The table below holds 16 crystals of space group Cmmm that contain silicon. Its columns give the bulk modulus and longitudinal speed of sound. The values come from calculations with MACE-MPA-0 in MACE.

| crystal | bulk modulus (GPa) | longitudinal speed of sound (km/s) |
|---|---|---|
| W3MoSi8 | 294.07 | 7.88 |
| Si3GeO8 | 260.82 | 10.42 |
| SiGeO4 | 245.84 | 9.55 |
| ZrSi3O8 | 244.86 | 9.97 |
| Si2GeSnO8 | 231.40 | 8.79 |
| HfSiO4 | 230.26 | 7.41 |
| ZrSiO4 | 226.77 | 8.92 |
| HfSiGe2O8 | 222.57 | 7.75 |
| TiWSi4 | 211.97 | 7.57 |
| SiGeSn2O8 | 206.16 | 7.72 |
| HfSiSn2O8 | 196.23 | 6.97 |
| ZrNbNi4Si4 | 176.51 | 6.56 |
| ZrTiNi4Si4 | 170.56 | 6.85 |
| Ni3IrSi8 | 163.11 | 6.11 |
| Ni3RuSi8 | 159.93 | 6.46 |
| Mn3Co2NiSi6 | 150.41 | 6.89 |

A higher longitudinal speed of sound usually means a higher bulk modulus in this table. The link is a tendency, not an exact one. An exception appears with ZrSi3O8 and W3MoSi8. Of the two, ZrSi3O8 has the higher longitudinal speed of sound: 9.97 km/s versus 7.88 km/s. Its bulk modulus, however, is lower: 244.86 GPa versus 294.07 GPa. The range of the bulk modulus runs from 150.41 GPa for Mn3Co2NiSi6 to 294.07 GPa for W3MoSi8.

A caution applies here. The calculations say nothing about whether each crystal can be made. Some are known only on paper.